The table lists 6 films that contain vanadium together with their density of states near the Fermi level and work function, calculated with RPBE in VASP 6.6.1. Before these calculations, the structures were relaxed with PBEsol.

```
crystal         crystal structure                   film  DOS within 0.2 eV of the Fermi level (states/eV per atom)  work function (eV)
V2O3(0001)                   R-3c                  9.5 Å                                                      0.488                3.09
Nb4V2C3(10-10)                  –  8 Å, V at the surface                                                      0.742                3.27
ScVAl2(110)                  Pmmm                  9.1 Å                                                      1.198                3.75
TiVSi2(100)                  Immm                  6.8 Å                                                      0.788                3.88
NbVO4(100)                   Imm2                  7.9 Å                                                      0.212                4.01
NbVS4(010)                   Cmmm                 16.6 Å                                                      0.623                5.30
```

Within this table, the density of states near the Fermi level and the work function show no clear relation. A mean density of states near the Fermi level of 0.526 states/eV per atom is found for the 3 crystals that contain niobium, and one of 0.825 states/eV per atom for the rest. With respect to the density of states near the Fermi level, the extremes are ScVAl2(110) at 1.198 states/eV per atom and NbVO4(100) at 0.212 states/eV per atom.